# Crystals that contain tungsten: density of states near the Fermi level and Fermi velocity

GPAW 26.7.0 calculations with PW91 gave the density of states near the Fermi level and Fermi velocity of the 6 crystals that contain tungsten set out in the table. The geometries used here come from an earlier relaxation with r2SCAN. No calculation was needed for the mean atomic mass, which is fixed by the formula.

\begin{tabular}{lrrr}
\hline
crystal & DOS within 0.2 eV of the Fermi level (states/eV per atom) & mean atomic mass (u) & mean Fermi velocity (×10⁵ m/s) \\
\hline
WB (Cmcm) & 0.4 & 97 & 6.6 \\
PtIrWMo (Pmm2) & 0.5 & 167 & 5.3 \\
NbPtIrW (Pmm2) & 0.7 & 166 & 4.4 \\
TaPtIrW (Pmm2) & 0.7 & 188 & 4.2 \\
WAs (I4\_1md) & 0.6 & 129 & 4.0 \\
PtIrRuW (Pmm2) & 0.9 & 168 & 3.3 \\
\hline
\end{tabular}

Taken across the table, the crystals with the higher Fermi velocity mostly show the lower density of states near the Fermi level. It does not hold for NbPtIrW against WAs: Fermi velocity 4.4 ×10⁵ m/s against 4.0 ×10⁵ m/s, but density of states near the Fermi level 0.7 states/eV per atom against 0.6 states/eV per atom, so the density of states near the Fermi level of NbPtIrW is higher. The density of states near the Fermi level is highest for PtIrRuW (0.9 states/eV per atom) and lowest for WB (0.4 states/eV per atom).